### Calculated band gap and volume per atom of crystals that contain bismuth

The table below lists the band gap and volume per atom of 9 crystals that contain bismuth, all calculated with optB86b-vdW in VASP 6.6.1.

| crystal | band gap (eV) | volume per atom (Å³) |
|---|---|---|
| ScBi2S4I (P4/mmm) | 0.0 | 33.2 |
| Bi4Te3S3 (R3m) | 0.3 | 30.0 |
| Bi2Se3 (R3m) | 0.1 | 29.2 |
| MgNiBi (half-Heusler) | 0.0 | 20.1 |
| Bi3SbS6 (R-3m) | 0.4 | 25.6 |
| GeBi2Te4 (R-3m) | 0.5 | 32.4 |
| AlGaInBiSb4 (I-4) | 0.0 | 34.4 |
| Th2BiN2 (I4/mmm) | 0.0 | 23.0 |
| Bi2Te2S (R-3m) | 0.2 | 31.6 |

Taking the 3 crystals that contain tellurium as one group and the rest as another, the mean band gap comes to 0.3 eV and 0.1 eV. Knowing the band gap of a crystal in this table tells us little about its volume per atom.